Maximum zone-centre phonon frequency without LO shift, formation energy and minimum optical phonon frequency of crystals that contain cobalt

We have now calculated the maximum zone-centre phonon frequency without LO shift, formation energy and minimum optical phonon frequency for 11 crystals that contain cobalt, using PET-OMat-S in UPET, and the results are collected in the table. Unlike the other columns, the mean atomic mass comes straight from the formula rather than from the calculations.

| crystal | max. phonon at Γ, no LO shift (cm⁻¹) | mean atomic mass (u) | formation energy (eV/atom) | min. optical phonon at Γ (cm⁻¹) |
|---|---|---|---|---|
| Ti2Co3Mo3 (Amm2) | 297 | 70.05 | 0.085 | -115.02 |
| Co6GeSnC2 (P4/mmm) | 684 | 56.90 | -0.001 | -68.71 |
| ZrCoSi4 (Amm2) | 422 | 43.75 | -0.326 | -32.31 |
| La2Ga5In5Co (I-4m2) | 240 | 96.88 | -0.279 | 24.45 |
| Co2Pd2SiGe (P-6m2) | 313 | 71.90 | -0.190 | 66.88 |
| Fe2CoPt5 (P4/mmm) | 206 | 143.25 | -0.198 | 69.53 |
| CoPd2Si6 (I4/mmm) | 364 | 48.92 | -0.300 | 73.80 |
| MnCo3Ni (R3m) | 269 | 58.09 | 0.036 | 91.63 |
| HfCo2Si (P4/mmm) | 336 | 81.11 | -0.453 | 120.44 |
| Co2NiSiGe (P3m1) | 444 | 55.45 | -0.304 | 134.51 |
| CoPdSi2 (P4mm) | 372 | 55.38 | -0.429 | 146.19 |

On the whole, the maximum zone-centre phonon frequency without LO shift goes down as the mean atomic mass goes up, although some crystals may not fit the trend. A case that breaks the pattern is Co6GeSnC2 next to CoPd2Si6. Its mean atomic mass is higher, 56.90 u compared with 48.92 u, and still its maximum zone-centre phonon frequency without LO shift is higher, 684 cm⁻¹ compared with 364 cm⁻¹.

Co6GeSnC2 comes out on top for maximum zone-centre phonon frequency without LO shift with 684 cm⁻¹, while Fe2CoPt5 sits at the bottom with 206 cm⁻¹. If we take only the 3 crystals that contain germanium, their mean maximum zone-centre phonon frequency without LO shift is 480 cm⁻¹, while the rest of the table averages 313 cm⁻¹. Where the table gives a negative frequency, the frequency is really imaginary, so that structure is not stable in the form shown.